**Films that contain iodine: calculated electron affinity, ionisation energy and minimum direct gap**

This screening covered 19 films that contain iodine. Their electron affinity, ionisation energy and minimum direct gap were computed with HSE06@PBE in GPAW 26.7.0 and are collected in the table. All calculations start from structures previously relaxed with PBEsol.

| crystal | crystal structure | film | electron affinity (eV) | ionisation energy (eV) | minimum direct gap (eV) |
|---|---|---|---|---|---|
| PtI2(001) | P2_1/c | 13.6 Å | 5.160 | 6.37 | 1.4 |
| Na3Ag2I5(110) | – | 11 Å, Ag at the surface | 4.104 | 6.92 | 2.8 |
| PbI2(001) | rutile | 7.1 Å | 3.761 | 6.02 | 2.3 |
| TlI(110) | – | 15 Å, Tl at the surface | 3.707 | 5.74 | 2.2 |
| Mg2AsI(11-20) | R3m | 11.0 Å | 3.430 | 5.39 | 2.0 |
| Zn2AsI(11-20) | P3m1 | 6.2 Å | 3.266 | 5.80 | 2.6 |
| Cd2PI(11-20) | P3m1 | 4.3 Å | 3.116 | 6.16 | 3.3 |
| Cs2ZrI6(111) | Fm-3m | 20.0 Å | 3.104 | 6.11 | 3.0 |
| InI(010) | – | 12 Å, In at the surface | 2.989 | 4.79 | 2.0 |
| Zn2PI(11-20) | R3m | 4.0 Å | 2.940 | 6.45 | 3.7 |
| K2Tl3I5(110) | – | 15 Å, K at the surface | 2.937 | 5.34 | 2.8 |
| NaInI2(010) | – | 12 Å, Na at the surface | 2.519 | 4.37 | 1.9 |
| Na3Li2I5(110) | – | 11 Å, Li at the surface | 2.446 | 6.57 | 4.1 |
| Na3Li3I2Cl4(110) | P2/m | 10.4 Å | 2.241 | 6.45 | 4.2 |
| NaI(110) | – | 11 Å, Na at the surface | 2.097 | 6.20 | 4.1 |
| Ca2IN(11-20) | R-3m | 3.8 Å | 1.774 | 4.04 | 2.3 |
| Rb3I2Br(110) | P4/mmm | 9.1 Å | 1.463 | 5.71 | 4.2 |
| Rb2IBr(110) | P4/mmm | 7.1 Å | 1.402 | 6.47 | 5.1 |
| CsI(110) | rock salt | 5.4 Å | 1.349 | 6.05 | 4.7 |

At the two ends of the electron affinity range stand PtI2(001), at the top with 5.160 eV, and CsI(110), at the bottom with 1.349 eV. Sorting the table by minimum direct gap shows the electron affinity mostly decreasing as the minimum direct gap increases. Na3Ag2I5(110) goes against the trend when set beside NaInI2(010). Its minimum direct gap is larger, 2.8 eV against 1.9 eV, while its electron affinity is larger, 4.104 eV against 2.519 eV.